# Results for films with (001) faces: electron affinity and minimum direct gap

Runs in SIESTA 5.4.2 with WC gave the electron affinity and minimum direct gap of the 15 films with (001) faces listed in the table.

```
crystal        crystal structure                    film  electron affinity (eV)  minimum direct gap (eV)
BaO(001)               rock salt                   8.2 Å                    0.33                     2.20
Ba2SnO4(001)              I4/mmm                  13.4 Å                    0.93                     2.55
Ba2PbSe3(001)                  –  9 Å, Ba at the surface                    2.37                     1.30
LiAlO2(001)             P4_12_12                   9.4 Å                    2.61                     3.75
LaNbO4(001)               I4_1/a                  11.5 Å                    3.03                     3.76
CdSb(001)                   Pbca                   4.3 Å                    3.26                     1.34
Ta3N5(001)                  Cmcm                  10.2 Å                    3.48                     1.30
PbS(001)               rock salt                  18.0 Å                    3.49                     0.95
Si(001)                  diamond         6.8 Å, H-capped                    3.66                     1.59
CO2(001)                P4_12_12                   7.1 Å                    3.72                     5.26
PbSe(001)                      –  9 Å, Pb at the surface                    3.75                     0.79
PbTe(001)              rock salt                   9.7 Å                    3.77                     0.86
WPbO4(001)                I4_1/a                   8.9 Å                    3.93                     3.13
HfTiO4(001)                    –   7 Å, O at the surface                    4.06                     3.39
HfTiSeO3(001)                  –  7 Å, Se at the surface                    4.69                     1.39
```

In this table, knowing the electron affinity of a crystal said little about its minimum direct gap. Mean electron affinity: 1.21 eV for the 3 crystals that contain barium, 3.62 eV for the others.